For 12 crystals of space group P3m1, the table gives the mean nearest-neighbour distance and density of states near the Fermi level calculated with PBE in GPAW. The column for mean atomic mass is derived from the formula alone.

```
crystal      mean atomic mass (u)  mean nearest-neighbour distance (Å)  DOS within 0.2 eV of the Fermi level (states/eV per atom)
Si5C3                          22                               1.9123                                                       0.22
CrMoC                          53                               2.0177                                                       0.67
Si2Pb3C3                       89                               2.1387                                                       0.33
HfTiRuN3                       62                               2.1633                                                       0.44
ZrHfWN3                        83                               2.2249                                                       0.44
MgAl2GeC                       33                               2.2998                                                       0.21
SiGe2Sn                        73                               2.5155                                                       0.08
Ge7Pb                          89                               2.5345                                                       0.14
AlCuAg2                        77                               2.6677                                                       0.21
InAuPd3Sn                     125                               2.7487                                                       0.41
In2Au3Pd3Sn                   140                               2.7580                                                       0.31
Sr2GaIn2Pb                    114                               3.0624                                                       0.53
```

Density of states near the Fermi level ranges from 0.08 states/eV per atom for SiGe2Sn to 0.67 states/eV per atom for CrMoC. Across the table, knowing the density of states near the Fermi level of a crystal says little about its mean atomic mass. Density of states near the Fermi level averages 0.14 states/eV per atom among the 3 crystals that contain germanium and 0.40 states/eV per atom among the others. Whether every crystal listed here can actually be made is not settled by these calculations. Some are known only on paper.